Using MACE at the MACE-MPA-0 level, we computed the outward shift of the neighbours and maximum shift of a host atom of 18 point defects in crystals that contain arsenic. The table collects these results.

| crystal | crystal structure | defect | mean outward shift of neighbours (Å) | max. shift of a host atom (Å) |
|---|---|---|---|---|
| Ga2AsP | R3m | Ga-on-As antisite, cell of 28 atoms | -0.02 | 0.047 |
| Ga2In2As3P | R3m | As-on-In antisite (next to 4 As), cell of 32 atoms | -0.05 | 0.076 |
| Al4Ga4As3P5 | Cm | As-on-P antisite (site 1 of 5), cell of 32 atoms | 0.06 | 0.084 |
| BAs | I-4m2 | B vacancy, −0.8% biaxial strain in the (001) plane, cell of 31 atoms | -0.09 | 0.093 |
| Al2SbAs | R3m | Al-on-Sb antisite, cell of 28 atoms | -0.07 | 0.107 |
| TaNbAsP | Imm2 | Nb vacancy, cell of 35 atoms | -0.04 | 0.107 |
| GaBSbAs | R3m | As-on-Sb antisite, cell of 28 atoms | -0.09 | 0.126 |
| Ga3In2As5 | R3m | In-on-Ga antisite (site 3 of 3), cell of 40 atoms | 0.12 | 0.150 |
| Ga4Sb2AsP | Cm | Ga-on-Sb antisite (site 1 of 2), cell of 32 atoms | -0.17 | 0.210 |
| Al3InAs4 | P-4m2 | Al vacancy (site 2 of 2), cell of 31 atoms | -0.22 | 0.217 |
| MgSiAs2 | I-42d | Mg vacancy, cell of 31 atoms | -0.28 | 0.322 |
| AlIn3As4 | R3m | In vacancy (site 3 of 3), cell of 31 atoms | -0.34 | 0.357 |
| Mg4PbAs2P2 | P4/mmm | Pb vacancy, cell of 35 atoms | 0.17 | 0.398 |
| In4As2PN | R3m | As vacancy (site 1 of 2), cell of 31 atoms | -0.33 | 0.493 |
| GaIn4Sb3As2 | Cm | In vacancy (site 4 of 4), cell of 29 atoms | -0.42 | 0.509 |
| AlIn4As4P | Cm | As vacancy (site 4 of 4), cell of 29 atoms | -0.47 | 0.607 |
| Al2GaIn2As5 | R3m | As vacancy (next to 3 Ga and 1 In), cell of 29 atoms | -0.36 | 1.089 |
| Ga2SbAs | P3m1 | Sb vacancy (site 1 of 3), cell of 35 atoms | -0.44 | 1.102 |

The outward shift of the neighbours ranges from -0.47 Å for the As vacancy in AlIn4As4P to 0.17 Å for the Pb vacancy in Mg4PbAs2P2. In most cases, the crystal with the larger maximum shift of a host atom has the smaller outward shift of the neighbours. A counterexample is found in the Pb vacancy in Mg4PbAs2P2 and the B vacancy in BAs: 0.398 Å against 0.093 Å in maximum shift of a host atom, so the Pb vacancy in Mg4PbAs2P2 has the larger maximum shift of a host atom, but 0.17 Å against -0.09 Å in outward shift of the neighbours, so its outward shift of the neighbours is larger.